For this comparison I took 18 crystals of space group P-6m2 and calculated their longitudinal speed of sound and elastic constant C11 with PBEsol, using VASP 6.6.1.

| crystal | longitudinal speed of sound (km/s) | C11 (GPa) |
|---|---|---|
| KSnPBr2 | 3.221 | 36.1 |
| CsSr2AsCl2 | 3.392 | 45.3 |
| Mg2PCl | 5.947 | 63.9 |
| BaAlSi | 5.115 | 120.3 |
| Ba2AuPtAs2 | 3.525 | 134.0 |
| YZrHf2 | 3.972 | 151.6 |
| InNi3Bi | 4.243 | 191.4 |
| Fe2SbTe | 4.942 | 192.4 |
| YGaIn2O6 | 5.988 | 228.5 |
| Ni2AsP | 5.846 | 240.7 |
| ScGaIn2O6 | 6.620 | 266.6 |
| Co2CuAg | 5.158 | 290.9 |
| W2SiGe | 5.437 | 299.1 |
| HfTaAlC | 5.546 | 338.1 |
| ZrHfN2 | 6.806 | 529.5 |
| TiMoN2 | 9.269 | 616.0 |
| V2W3C5 | 7.364 | 623.4 |
| Ta2W3CN4 | 6.275 | 643.6 |

The elastic constants C11 range from 36.1 GPa for KSnPBr2 up to 643.6 GPa for Ta2W3CN4. I see a general tendency for the longitudinal speed of sound to be higher when the elastic constant C11 is higher. It is a tendency, not a law. The tendency does not hold for Fe2SbTe compared with Mg2PCl. Although the elastic constant C11 of Fe2SbTe is higher (192.4 GPa against 63.9 GPa), its longitudinal speed of sound, 4.942 km/s, is lower than the 5.947 km/s of Mg2PCl. Averaging the elastic constant C11 gives 596.4 GPa for the 3 crystals that contain nitrogen and 214.8 GPa for all the others. A calculation of this kind cannot settle whether every crystal here can be made, and a few of them exist only on paper.